**Crystals that contain neodymium: net spin moment per atom, volume per atom and density**

For 18 crystals that contain neodymium I give here the net spin moment per atom, volume per atom and density. The values come from my own calculations with PBEsol, run in VASP 6.6.1.

```
crystal	structure	net moment per atom (μB)	volume per atom (Å³)	density (g/cm³)
NdTlTe2	R-3m	0.766	34.4	7.28
NaNdMgHg	F-43m	1.030	26.1	6.24
NdAuSn	P6_3mc	1.084	24.2	10.53
NdMo6Te8	R-3	0.232	24.0	8.03
NdAu2Sn2	I4/mmm	0.710	23.8	10.82
Nd2S3	P-3m1	1.200	23.6	5.41
NdCdAu	P6_3/mmc	1.203	22.5	11.14
Nd2MgCu2	P4/mbm	1.479	22.2	6.58
CsNdNi4As4	C2/m	0.358	18.7	7.21
NdAl2Ni	Cmcm	0.911	18.2	5.84
NdCo2Ge2	I4/mmm	0.705	15.9	8.51
NdMn2Si2	I4/mmm	1.306	15.7	6.57
NdOF	R-3m	1.000	14.3	6.92
LaNdZr2O7	Imma	0.273	13.8	6.32
NdFeNi4	P-6m2	1.103	13.5	8.94
SrNdCrO4	I4mm	0.857	12.6	6.54
Nd2V2O7	Fd-3m	0.727	11.7	6.47
NdAlO3	cubic perovskite	0.600	10.3	7.07
```

Sorting the crystals by density brings no clear order into their volume per atom. Dividing the mean atomic mass by the volume per atom gives the density. If the mass is in u and the volume in Å³, the result times 1.6605 is the density in g/cm³. I find the largest volume per atom for NdTlTe2 and the smallest for NdAlO3, at 34.4 Å³ and 10.3 Å³ respectively. A mean volume per atom of 12.5 Å³ for the 5 crystals that contain oxygen stands against a mean of 21.8 Å³ for all others. With densities of 6.24 g/cm³ and 6.32 g/cm³, NaNdMgHg and LaNdZr2O7 are almost alike in this respect. Their volumes per atom, 26.1 Å³ and 13.8 Å³, are not.